**Band gap, volume per atom and maximum zone-centre phonon frequency without LO shift in a set of crystals of four elements**

This table gives calculated values of the band gap, volume per atom and maximum zone-centre phonon frequency without LO shift for 14 crystals of four elements, with every calculation done in SIESTA at the PBE level.

| crystal | band gap (eV) | volume per atom (Å³) | max. phonon at Γ, no LO shift (cm⁻¹) |
|---|---|---|---|
| Cs2NaYBr6 (Fm-3m) | 4.14 | 36.436 | 197 |
| ZnHgTeSe (P3m1) | 0.00 | 29.525 | 182 |
| Ga3InSb2As2 (Amm2) | 0.00 | 28.868 | 222 |
| Mg3TeSeS (Imm2) | 1.92 | 28.355 | 332 |
| Mg3Zn2CdSe6 (P3m1) | 1.30 | 26.766 | 326 |
| BaNi2SbAs (I4mm) | 0.00 | 21.636 | 245 |
| K2ReCl2F4 (P4/mmm) | 0.00 | 21.621 | 561 |
| TaCd2BiO6 (R-3) | 2.01 | 14.189 | 722 |
| CaSc2SnO6 (R-3) | 3.51 | 13.645 | 632 |
| YSc2InN4 (P4mm) | 0.41 | 12.907 | 592 |
| Sr2TiNbO6 (I4/m) | 0.00 | 12.767 | 751 |
| Mg2ZnCdO4 (P4/mmm) | 0.22 | 11.138 | 544 |
| NaLiTa2O4 (P-3m1) | 1.60 | 10.490 | 649 |
| Li2AlGaO4 (C2/m) | 4.33 | 8.871 | 632 |

- At 751 cm⁻¹, the maximum zone-centre phonon frequency without LO shift of Sr2TiNbO6 is the highest in the table, whereas ZnHgTeSe has the lowest maximum zone-centre phonon frequency without LO shift, with 182 cm⁻¹.
- The maximum zone-centre phonon frequency without LO shift and the volume per atom appear to be inversely linked, since a higher maximum zone-centre phonon frequency without LO shift generally comes with a smaller volume per atom in this set.
- An example that breaks the trend is TaCd2BiO6, whose maximum zone-centre phonon frequency without LO shift of 722 cm⁻¹ is higher than the 544 cm⁻¹ of Mg2ZnCdO4, but whose volume per atom of 14.189 Å³ is larger than the 11.138 Å³ of Mg2ZnCdO4.

Compared with measurements, PBE usually predicts slightly larger volumes and hence slightly lower densities. Calculations like these do not establish whether all of the crystals can be made in practice, and some of them exist only on paper.